For 11 crystals that contain fluorine, the band gap and net spin moment per atom were calculated with LAK in VASP 6.6.1 and are given in the table. Prior to these calculations, the structures had been relaxed with PBE.

| crystal | band gap (eV) | net moment per atom (μB) |
|---|---|---|
| MgMnF4 (Cmmm) | 3.2 | 0.83 |
| Li3CuF6 (Pna2_1) | 2.2 | 0.20 |
| Li3CuF6 (R-3) | 1.9 | 0.20 |
| MgCoF4 (Cmmm) | 1.9 | 0.50 |
| CoNiF4 (Cmmm) | 1.9 | 0.17 |
| KTl2MoF6 (Fm-3m) | 1.2 | 0.30 |
| KIn2MoF6 (Fm-3m) | 1.1 | 0.30 |
| VWCl2F6 (Fm-3m) | 0.3 | 0.30 |
| TiVCl2F6 (Fm-3m) | 0.0 | 0.24 |
| VCrCl2F6 (Fm-3m) | 0.0 | 0.30 |
| VMoCl2F6 (Fm-3m) | 0.0 | 0.43 |

The largest net spin moment per atom in the table is found for MgMnF4 (0.83 μB), the smallest for CoNiF4 (0.17 μB). For these crystals, the band gap shows no clear dependence on the net spin moment per atom. The net spin moment per atom does not change monotonically in the series VCrCl2F6 0.30 μB, VMoCl2F6 0.43 μB, VWCl2F6 0.30 μB, although only one element is replaced down its group.